Table of band gap and lattice parameter c for crystals of space group Cmmm that contain oxygen

The table lists the band gap and lattice parameter c of 14 crystals of space group Cmmm that contain oxygen, as calculated with AM05 in SIESTA.

| crystal | band gap (eV) | c (Å) |
|---|---|---|
| TiSiO4 | 1.01 | 2.794 |
| WGeO4 | 0.00 | 2.842 |
| NbSeO | 0.00 | 3.223 |
| MnPbO4 | 0.00 | 3.165 |
| TaBiO4 | 1.88 | 3.229 |
| V2O5 | 0.00 | 3.611 |
| GeSnO4 | 0.33 | 3.104 |
| HfSnO4 | 1.93 | 3.220 |
| ZrSiO4 | 1.26 | 2.966 |
| HfSiO4 | 1.70 | 2.954 |
| W3O8 | 0.00 | 3.786 |
| Sr3ZnO4 | 1.99 | 3.443 |
| NbSiO4 | 0.00 | 2.768 |
| TiSnO4 | 1.51 | 3.095 |

For TiSiO4 1.01 eV, ZrSiO4 1.26 eV, HfSiO4 1.70 eV, where one element is replaced by the next one down its group, the band gap increases at each step. The lattice parameter c and the band gap show no clear relation in this table. For NbSeO and TaBiO4, the lattice parameter c is nearly equal (3.223 Å and 3.229 Å), while the band gap differs markedly (0.00 eV and 1.88 eV).

Band gaps calculated with AM05 are usually smaller than measured ones.